All values below are calculated results, not measurements: maximum gap near the Fermi level, defect formation energy and maximum shift of a host atom of 6 oxygen interstitials, obtained with LDA using CP2K.

<table>
<tr><th>crystal</th><th>crystal structure</th><th>defect</th><th>max. gap near the Fermi level (eV)</th><th>defect formation energy (eV)</th><th>max. shift of a host atom (Å)</th></tr>
<tr><td>Mg2H2O3</td><td>P-3m1</td><td>O interstitial, cell of 29 atoms</td><td>4.16</td><td>1.098</td><td>1.1</td></tr>
<tr><td>SiGeSn2O8</td><td>Cmm2</td><td>O interstitial, cell of 25 atoms</td><td>1.99</td><td>2.479</td><td>0.6</td></tr>
<tr><td>K3I2Cl</td><td>C2/m</td><td>O interstitial, +2.4% biaxial strain in the (11-20) plane, cell of 25 atoms</td><td>1.96</td><td>0.474</td><td>0.7</td></tr>
<tr><td>ZnAl2S4</td><td>spinel</td><td>O interstitial, cell of 29 atoms</td><td>1.66</td><td>-0.881</td><td>0.7</td></tr>
<tr><td>Al4AsP3</td><td>I-42m</td><td>O interstitial, −0.5% biaxial strain in the (001) plane, cell of 41 atoms</td><td>1.54</td><td>-2.215</td><td>0.4</td></tr>
<tr><td>Si</td><td>R-3m</td><td>O interstitial, −2% biaxial strain in the (111) plane, cell of 33 atoms</td><td>0.48</td><td>-2.801</td><td>0.4</td></tr>
</table>

- The largest maximum gap near the Fermi level in the table belongs to the O interstitial in Mg2H2O3 (4.16 eV), the smallest to the O interstitial in Si (0.48 eV).
- Maximum gap near the Fermi level tends to follow defect formation energy: the entries with a higher defect formation energy mostly show a larger maximum gap near the Fermi level.
- The tendency breaks for the O interstitial in SiGeSn2O8 and the O interstitial in Mg2H2O3. Although the defect formation energy of the O interstitial in SiGeSn2O8 (2.479 eV) is higher than that of the O interstitial in Mg2H2O3 (1.098 eV), the maximum gap near the Fermi level of the O interstitial in SiGeSn2O8 (1.99 eV) is smaller than that of the O interstitial in Mg2H2O3 (4.16 eV).

Only neutral defects are considered, and their energies take the pure elements as the source and sink of atoms.